Computed static permittivity, minimum optical phonon frequency and shear modulus for crystals of four elements

The table lists the static permittivity, minimum optical phonon frequency and shear modulus of 10 crystals of four elements, all calculated with PBEsol in VASP 6.6.1.

| crystal | structure | static relative permittivity | min. optical phonon at Γ (cm⁻¹) | shear modulus (GPa) |
|---|---|---|---|---|
| YScAl2O6 | P-3m1 | 17 | 121.2 | 94.4 |
| Ba2AlSbO6 | Fm-3m | 17 | 136.9 | 103.4 |
| LiMgAlF6 | P312 | 6 | 187.2 | 55.5 |
| AlGaB2N4 | P-42m | 10 | 272.8 | 180.0 |
| Al2GaBN4 | Pmm2 | 12 | 171.3 | 136.2 |
| Zn3CdSeS3 | R3m | 10 | 60.6 | 26.9 |
| Cs2InAgF6 | Fm-3m | 9 | 56.6 | 13.9 |
| AlGaCu2O4 | Pnnm | 10 | 61.9 | 71.0 |
| Sc2AlInN4 | P2/m | 51 | 147.8 | 129.6 |
| ScInCu2O4 | P2/m | 12 | 39.6 | 38.8 |

Of all entries, AlGaB2N4 shows the highest shear modulus (180.0 GPa), while Cs2InAgF6 shows the lowest (13.9 GPa). Crystals with a higher minimum optical phonon frequency tend to have a higher shear modulus as well. One exception involves LiMgAlF6 and Ba2AlSbO6. Although LiMgAlF6 has the higher minimum optical phonon frequency, with 187.2 cm⁻¹ against 136.9 cm⁻¹, its shear modulus of 55.5 GPa is lower than that of Ba2AlSbO6, 103.4 GPa. Averaged over the 3 crystals that contain nitrogen, the shear modulus comes to 148.6 GPa, compared with 57.7 GPa for the rest.

Calculations of this kind do not show whether all of these crystals can be made, and some of them exist only on paper.